### Worked example: change in volume per atom and distance to the site's neighbours of point defects in crystals that contain aluminium

For this exercise we calculated the change in volume per atom and distance to the site's neighbours of 14 point defects in crystals that contain aluminium with PBEsol, using VASP 6.6.1, and collected the results in the table.

```
crystal     crystal structure                                           defect  change in volume (%)  mean distance to neighbours (Å)
Al3GaO6                    R3                                         16.7% Sn                 6.278                           2.2094
Ta3AlC2              P6_3/mmc                                           25% Cd                 1.486                           3.0620
InAlSb2                 P-4m2    25% Pb, +1% biaxial strain in the (001) plane                 3.311                           2.9202
AlGa4InSb6               P3m1                       Ge-doped, cell of 36 atoms                 0.573                           2.7102
Al2CS                     R3m                                           25% As                 2.330                           2.3902
GaAlP2                     Cm                                         12.5% Ni                -1.552                           2.2110
GaAlAs2                    Cm  25% Se, −0.8% biaxial strain in the (100) plane                 2.184                           2.5286
Al2InN3                  P3m1                       Se-doped, cell of 36 atoms                 3.584                           2.4673
AlBiO3                    R3c                       Zn-doped, cell of 40 atoms                 1.953                           2.0696
Al5CuWMo               P4/mmm                                           20% Ge                -0.012                           2.7620
AlGa2N3                    Cm                                           25% Mg                 1.777                           2.0405
Al5CuMo2               P4/mmm                                           10% Hg                 2.401                           2.7937
Li3Al2                   R-3m                                           25% Zn                -2.236                           2.8880
Al2NiCu                P4/mmm                                         12.5% Au                 1.747                           2.6262
```

- The change in volume per atom ranges from -2.236 % for Li3Al2 with 25% Zn to 6.278 % for Al3GaO6 with 16.7% Sn.
- We looked for a link between the distance to the site's neighbours and the change in volume per atom in this table and found none that is clear.
- Although Al3GaO6 with 16.7% Sn and GaAlP2 with 12.5% Ni agree closely in distance to the site's neighbours (2.2094 Å and 2.2110 Å), the change in volume per atom of Al3GaO6 with 16.7% Sn is 6.278 % and that of GaAlP2 with 12.5% Ni is -1.552 %.